The following table holds the distance to the site's neighbours and change in volume per atom of 11 point defects in crystals that contain gallium. All values come from calculations with LDA in VASP.

\begin{tabular}{lrrrr}
\hline
crystal & crystal structure & defect & mean distance to neighbours (Å) & change in volume (\%) \\
\hline
Ga3As2P & P3m1 & 25\% Se & 2.4824 & 2.36 \\
YTi2Ga4 & I4/mmm & 6.25\% Si & 2.7214 & -0.46 \\
Ga3AsPN & P3m1 & Si-doped, cell of 24 atoms & 2.3117 & 0.25 \\
GaInSb2 & Cm & 11.1\% Cd & 2.7399 & 0.48 \\
Al2GaInO6 & P-3m1 & 5.56\% Cl & 2.3596 & 5.98 \\
GaAs & Pa-3 & Sn-doped, cell of 32 atoms & 2.5931 & 1.16 \\
Al3Ga3P4N2 & Cm & 16.7\% Cd & 2.1852 & 1.11 \\
GaInSbAs & R3m & Sn-doped, cell of 28 atoms & 2.6567 & 0.70 \\
Al5GaN6 & Cm & 20\% Sn & 2.1376 & 8.31 \\
Ga3In2Sb2As3 & R3m & 16.7\% S & 2.5050 & 0.24 \\
YAlGaN3 & Cm & Si-doped, cell of 36 atoms & 1.7592 & -1.45 \\
\hline
\end{tabular}

The largest value of the change in volume per atom belongs to Al5GaN6 with 20% Sn (8.31 %) and the smallest to Si-doped YAlGaN3 (−1.45 %). For these crystals, knowing the change in volume per atom tells us little about the distance to the site's neighbours. Grouping the 4 crystals that contain aluminium gives a mean change in volume per atom of 3.49 %. Outside this group the mean is 0.68 %.